Here we compare 14 films that contain gallium by their electron affinity, band gap and ionisation energy. All values come from calculations with LDA in GPAW 26.7.0. We use crystal structures that PBEsol relaxed beforehand.

| crystal | crystal structure | film | electron affinity (eV) | band gap (eV) | ionisation energy (eV) |
|---|---|---|---|---|---|
| AlGaInP3(11-20) | P3m1 | 7.9 Å | 4.388 | 1.25 | 5.637 |
| AlGaAsN(11-20) | P3m1 | 3.6 Å | 3.498 | 2.20 | 5.695 |
| GaIn2Sb3(11-20) | P3m1 | 4.5 Å | 3.819 | 1.05 | 4.869 |
| CaLiGaAs2(11-20) | P3m1 | 8.3 Å | 3.754 | 0.55 | 4.301 |
| LiGaO2(100) | Pna2_1 | 10.8 Å | 4.118 | 1.92 | 6.034 |
| Ga3InSb2AsP(010) | Cm | 10.5 Å | 4.191 | 0.70 | 4.889 |
| GaAlN2(110) | – | 10 Å, Al at the surface | 4.179 | 0.58 | 4.755 |
| AlGaPN(11-20) | P3m1 | 3.5 Å | 3.373 | 2.47 | 5.842 |
| AlGa2P3(100) | Imm2 | 3.9 Å | 4.029 | 1.89 | 5.920 |
| Al2GaAs3(11-20) | P3m1 | 6.0 Å | 5.099 | 0.24 | 5.340 |
| AlGaO3(100) | C2/m | 17.7 Å | 4.420 | 3.13 | 7.548 |
| Ga2HgSe2(010) | C2/m | 7.5 Å | 4.108 | 0.69 | 4.796 |
| Ga2BiSb(110) | – | 9 Å, Bi at the surface | 4.070 | 0.24 | 4.314 |
| GaInP2(11-20) | R3m | 4.0 Å | 4.529 | 0.56 | 5.089 |

In most cases, a crystal with a larger band gap also shows a higher ionisation energy. Ga2HgSe2(010) runs against this tendency: its band gap is larger than that of Al2GaAs3(11-20) (0.69 eV against 0.24 eV), yet its ionisation energy is lower (4.796 eV against 5.340 eV). The 7 crystals that contain aluminium have a mean ionisation energy of 5.820 eV, the others a mean of 4.899 eV.